Crystals that contain mercury compared by transverse speed of sound, density, longitudinal speed of sound and minimum optical phonon frequency

Using PET-OMat-S in UPET 0.3.1, transverse speed of sound, density, longitudinal speed of sound and minimum optical phonon frequency were calculated for 15 crystals that contain mercury, and the table gives the results.

| crystal | transverse speed of sound (km/s) | density (g/cm³) | longitudinal speed of sound (km/s) | min. optical phonon at Γ (cm⁻¹) |
|---|---|---|---|---|
| CdCo6Hg2Si3 (Cmmm) | 2.587 | 10.14 | 4.9 | 78 |
| Mn2HgSn (Pmmm) | 1.605 | 9.87 | 3.0 | 49 |
| HgPd2Se3 (P-3m1) | 1.379 | 8.19 | 2.8 | 51 |
| CaHgSn2 (P4/mmm) | 1.410 | 7.51 | 2.8 | 45 |
| Hg7SeS6 (Imm2) | 1.519 | 7.22 | 3.1 | 20 |
| Zn2HgTe3 (P1) | 1.603 | 6.90 | 3.0 | 20 |
| HgCdSe2 (P3m1) | 1.517 | 6.43 | 3.1 | 29 |
| ZnCd2Hg2Se5 (Imm2) | 1.626 | 6.24 | 3.3 | 23 |
| CdHgSeS (Pmm2) | 1.582 | 6.19 | 3.3 | 29 |
| MgZn2Hg2Te5 (I-4m2) | 1.623 | 5.94 | 3.1 | 21 |
| CdHgS2 (R3m) | 1.709 | 5.90 | 3.5 | 33 |
| Mn5HgTe4Se2 (P3m1) | 1.435 | 5.12 | 3.1 | 18 |
| Mg2Hg2SeS3 (P3m1) | 1.837 | 5.01 | 3.8 | 16 |
| Mg2BeCd2HgSe6 (Pm) | 1.848 | 4.97 | 3.7 | 25 |
| Mg3HgSe2S2 (Cmm2) | 2.014 | 3.98 | 4.2 | 39 |

In most cases, the longitudinal speed of sound is higher where the transverse speed of sound is higher. Compare Mn2HgSn with Hg7SeS6: Mn2HgSn has the higher transverse speed of sound, 1.605 km/s against 1.519 km/s, and still its longitudinal speed of sound (3.0 km/s) is lower than that of Hg7SeS6 (3.1 km/s). Zn2HgTe3 and HgCdSe2 also go against the tendency. The transverse speed of sound of Zn2HgTe3 is higher, 1.603 km/s compared with 1.517 km/s, but the longitudinal speed of sound of Zn2HgTe3 is lower, 3.0 km/s compared with 3.1 km/s.